**Calculated density of states near the Fermi level and work function for films with (010) faces**

What you see in the table are the density of states near the Fermi level and work function of 10 films with (010) faces, calculated with vdW-DF-C09 using SIESTA. One thing to keep in mind is that the structures were relaxed with PBE before these calculations were done.

| crystal | crystal structure | film | DOS within 0.2 eV of the Fermi level (states/eV per atom) | work function (eV) |
|---|---|---|---|---|
| HgPd2Pt(010) | C2/m | 8.7 Å | 1.111 | 4.58 |
| CoReP(010) | Pnma | 7.6 Å | 0.937 | 5.06 |
| FeHSe2(010) | Pnnm | 5.9 Å | 0.926 | 4.88 |
| Zr2HfTiN2(010) | Amm2 | 7.7 Å | 0.880 | 2.79 |
| TiSiGe(010) | Imm2 | 5.2 Å | 0.757 | 4.13 |
| HfVSi4(010) | Amm2 | 8.9 Å | 0.508 | 4.32 |
| Al2CoCu(010) | Pmc2_1 | 15.3 Å | 0.495 | 4.35 |
| TiTaO4(010) | Cmmm | 13.6 Å | 0.432 | 4.42 |
| ZrGa2(010) | Cmmm | 6.5 Å | 0.382 | 3.81 |
| CuAsS(010) | Pnma | 7.7 Å | 0.317 | 5.17 |

If you look for a relation between the work function and the density of states near the Fermi level here, you won't find a clear one.